### Table of band gaps for crystals of space group P3m1

The following table holds calculated values. It gives the band gaps for 6 crystals of space group P3m1. The calculations used optB88-vdW in VASP. The structures used here were not relaxed with the same method. Their relaxation had been done with PBE+D3(BJ). The mean atomic mass is fixed by the composition. It was not calculated.

| crystal | band gap (eV) | mean atomic mass (u) |
|---|---|---|
| VMoSe2S2 | 0.00 | 61 |
| NbMoSe2S2 | 0.00 | 68 |
| TaMoSe2S2 | 0.00 | 83 |
| Sn2Se3S | 0.47 | 84 |
| Sn4Se5S3 | 0.60 | 80 |
| W2TeSe3 | 0.73 | 122 |

Compare TaMoSe2S2 with Sn2Se3S. Their mean atomic mass is close, at 83 u and 84 u. Their band gap is clearly different, at 0.00 eV and 0.47 eV. As a rule, a higher mean atomic mass goes with a larger band gap in this table. Compare TaMoSe2S2 with Sn4Se5S3. The mean atomic mass is higher for TaMoSe2S2 (83 u against 80 u). The band gap is smaller for TaMoSe2S2 (0.00 eV against 0.60 eV). This runs against the tendency. The mean band gap is 0.00 eV for the 3 crystals that contain molybdenum. It is 0.60 eV for all other crystals.